This table covers 9 crystals that contain arsenic. It gives their volume per atom and density, calculated with RPBE. The program was SIESTA.

```json
[
  {"crystal": "PbAs2O6 (P-31m)", "volume per atom (Å³)": 13.86, "density (g/cm³)": 6.0},
  {"crystal": "GaIn2As2P (P3m1)", "volume per atom (Å³)": 27.97, "density (g/cm³)": 4.8},
  {"crystal": "AlGa5Sb5As (Cm)", "volume per atom (Å³)": 30.44, "density (g/cm³)": 4.8},
  {"crystal": "Al6As5P (P31m)", "volume per atom (Å³)": 23.71, "density (g/cm³)": 3.3},
  {"crystal": "In3As2P (P3m1)", "volume per atom (Å³)": 29.89, "density (g/cm³)": 4.9},
  {"crystal": "La4AsN3 (Pm-3m)", "volume per atom (Å³)": 22.42, "density (g/cm³)": 6.2},
  {"crystal": "Nb2AsP (Imm2)", "volume per atom (Å³)": 17.27, "density (g/cm³)": 7.0},
  {"crystal": "SrNi2As2 (I4/mmm)", "volume per atom (Å³)": 19.37, "density (g/cm³)": 6.1},
  {"crystal": "Zn3InAs2P (P-6m2)", "volume per atom (Å³)": 22.76, "density (g/cm³)": 5.1}
]
```

As a rule, the density is lower where the volume per atom is larger. The rule is not strict. Compare In3As2P and Al6As5P. The volume per atom of In3As2P is larger: 29.89 Å³ against 23.71 Å³. But its density is higher: 4.9 g/cm³ against 3.3 g/cm³. In3As2P has the larger volume per atom, yet it is denser than Al6As5P. The reason is atomic mass. The mean atomic mass is 87.5 u for In3As2P and 47.3 u for Al6As5P. Density is mean atomic mass over volume per atom, so the heavier atoms decide it. Crystals that contain indium: 3 entries, mean volume per atom 26.87 Å³. All others: mean volume per atom 21.18 Å³.